# Crystals that contain silicon, computed formation energy and volume per atom

Below are 16 crystals that contain silicon. For each, formation energy and volume per atom were calculated with PET-MAD-S 1.6, using UPET.

| crystal | structure | formation energy (eV/atom) | volume per atom (Å³) |
|---|---|---|---|
| Li6WSiS8 | P-42m | -1.1224 | 26.61 |
| Hf2Si3Ge5 | R3m | 0.1906 | 23.86 |
| HfWSi | P3m1 | 0.0456 | 17.73 |
| Si5Ge2SnC2 | R3m | 0.4596 | 17.33 |
| HfTaW2Si4 | Pmmm | -0.0337 | 15.53 |
| Ti2SiGe3 | P2/c | -0.4196 | 15.35 |
| BaSrSi2N4 | Cmc2_1 | -1.4009 | 14.53 |
| TaW3Si6Ge2 | Cm | -0.2041 | 14.00 |
| Ta6AlSiB4 | C2/m | -0.5518 | 13.76 |
| HgSiB2C | Pmn2_1 | 0.4077 | 13.68 |
| Hf5SiN8 | I-4 | -1.6215 | 12.80 |
| Si4GeC3 | Cm | 0.1537 | 12.52 |
| Ti3MoSi2C6 | C2 | -0.1142 | 12.14 |
| HfSi4GeN8 | Pm | -1.1027 | 11.70 |
| Cu3Si | I4/mmm | -0.0426 | 11.61 |
| Si7GeC8 | P3m1 | -0.2489 | 10.55 |

The volume per atom varies without clear relation to the formation energy. For the 3 crystals that contain nitrogen, the formation energy averages -1.3750 eV/atom. For the remaining crystals it averages -0.1139 eV/atom.